Crystals of space group Pmmm compared by minimum optical phonon frequency and volume per atom

For this exercise we calculated the minimum optical phonon frequency and volume per atom of 11 crystals of space group Pmmm with EAM, using LAMMPS, and collected the results in the table.

```
crystal     min. optical phonon at Γ (cm⁻¹)  volume per atom (Å³)
FeCoNiPd                             150.04                12.312
Fe2CoNi5                             149.66                11.123
CoCuPdPt                             122.36                12.949
CoCu3                                113.04                11.653
Co2Ni4PdPt                           101.09                11.841
FeCoPd2                               93.15                13.245
Fe2CoPt                               86.80                11.937
Ni3Pd2Pt3                             86.78                13.298
Fe2PdPt                               81.76                13.004
Ti4Al7Pt                              59.94                16.797
TaCuAgPt                              28.96                15.664
```

The minimum optical phonon frequency is highest for FeCoNiPd, at 150.04 cm⁻¹, and lowest for TaCuAgPt, at 28.96 cm⁻¹. Crystals with a higher minimum optical phonon frequency mostly have a smaller volume per atom, although this is a tendency rather than a strict rule.

A counterexample is found in FeCoNiPd and CoCu3: 150.04 cm⁻¹ against 113.04 cm⁻¹ in minimum optical phonon frequency, so FeCoNiPd has the higher minimum optical phonon frequency, but 12.312 Å³ against 11.653 Å³ in volume per atom, so its volume per atom is larger. Averaged over the 7 crystals that contain cobalt, the minimum optical phonon frequency is 116.59 cm⁻¹. For the remaining crystals the average is 64.36 cm⁻¹.